Here we look at 6 crystals that contain oxygen. For each one, HSE06 calculations in VASP gave the band gap and net spin moment per atom shown in the table. The structures themselves were relaxed with PBEsol, not with the method used for the values.

```
crystal     structure  band gap (eV)  net moment per atom (μB)
Ba2NbFeO6      P4/mmm           0.00                       0.5
K2NiO2         I4/mmm           3.61                       0.4
Ca3VO4          Pm-3m           4.09                       0.0
NiAs2O6         P-31m           4.14                       0.2
NdBrO            Cmme           4.51                       0.0
PrSc3B4O12        R32           5.13                       0.1
```

The band gap ranges from 0.00 eV for Ba2NbFeO6 up to 5.13 eV for PrSc3B4O12. Where the net spin moment per atom is larger, the band gap is usually smaller. One pair that goes against it is PrSc3B4O12 (net spin moment per atom 0.1 μB, band gap 5.13 eV) and Ca3VO4 (net spin moment per atom 0.0 μB, band gap 4.09 eV). PrSc3B4O12 has the larger net spin moment per atom, yet its band gap is larger.